**Calculated electron affinity, surface energy and band gap of films that contain zinc**

Below are the electron affinity, surface energy and band gap of 10 films that contain zinc, as calculated using PBE in GPAW 26.7.0.

| crystal | crystal structure | film | electron affinity (eV) | surface energy (J/m²) | band gap (eV) |
|---|---|---|---|---|---|
| Na2ZnGeO4(010) | C2/m | 7.6 Å | 2.99 | 0.8 | 1.3 |
| MgZnO2(11-20) | P3m1 | 4.9 Å | 3.50 | 1.1 | 2.2 |
| ZnSe(10-10) | wurtzite | 3.5 Å | 3.53 | 0.2 | 2.2 |
| ZnSiN2(100) | Pna2_1 | 7.9 Å | 3.55 | 1.8 | 2.0 |
| ZnTe(110) | zinc blende | 6.5 Å | 3.56 | 0.3 | 1.7 |
| ZnCd2Se2S(010) | Cm | 6.3 Å | 4.10 | 0.3 | 1.7 |
| ZnHgSe2(11-20) | P3m1 | 6.3 Å | 4.26 | 0.2 | 1.5 |
| ZnIn2Se4(101) | I-42m | 10.5 Å | 4.72 | 0.4 | 1.0 |
| ZnO(10-10) | wurtzite | 14.2 Å | 4.98 | 0.9 | 0.8 |
| ZnSn2O5(001) | Cmcm | 15.6 Å | 5.78 | 1.5 | 0.7 |

On the whole, crystals with a larger band gap have a smaller electron affinity. Compare ZnSiN2(100) with Na2ZnGeO4(010): band gap 2.0 eV against 1.3 eV, electron affinity 3.55 eV against 2.99 eV. Here the larger band gap comes with a larger electron affinity, contrary to the tendency.